For 18 crystals that contain selenium, the following table gives the formation energy and mean nearest-neighbour distance as calculated with LDA in VASP.

| crystal | structure | formation energy (eV/atom) | mean nearest-neighbour distance (Å) |
|---|---|---|---|
| Cd2SnTeSe2 | I4/mmm | -0.342 | 2.78 |
| RuSe2 | rutile | -0.175 | 2.41 |
| In2Cu2Se3S | C2 | -0.453 | 2.35 |
| Ge2SeS | R3m | -0.288 | 2.60 |
| Sn4Te3Se | R-3m | -0.314 | 3.06 |
| AlGa2InSe6 | R3 | -0.523 | 2.52 |
| GeBi2Te2Se2 | I-4m2 | -0.115 | 2.86 |
| TaNbV2Se8 | C2/m | -0.658 | 2.45 |
| Y2SeO2 | I4/mmm | -3.392 | 2.39 |
| Y4SeS3 | Pm-3m | -2.173 | 2.74 |
| HfSnSe4 | P2/m | -0.781 | 2.66 |
| NbSe2 | P6_3/mmc | -0.904 | 2.58 |
| Mg5Zn3Te2Se6 | P1 | -0.917 | 2.49 |
| Mg5CdSe6 | P3m1 | -1.125 | 2.55 |
| Pb5SeS4 | I4/mmm | -0.593 | 2.92 |
| MgZn5Se6 | P3m1 | -0.746 | 2.43 |
| Ag2Se | antifluorite | 0.045 | 2.69 |
| AlCoTeSe | P3m1 | -0.211 | 2.51 |

Ag2Se has the highest formation energy in the table, 0.045 eV/atom, and Y2SeO2 has the lowest, -3.392 eV/atom. Comparing the mean nearest-neighbour distance with the formation energy, we see no consistent pattern in this table. Although RuSe2 and Y2SeO2 share almost the same mean nearest-neighbour distance (2.41 Å and 2.39 Å), their formation energy is clearly different, -0.175 eV/atom and -3.392 eV/atom.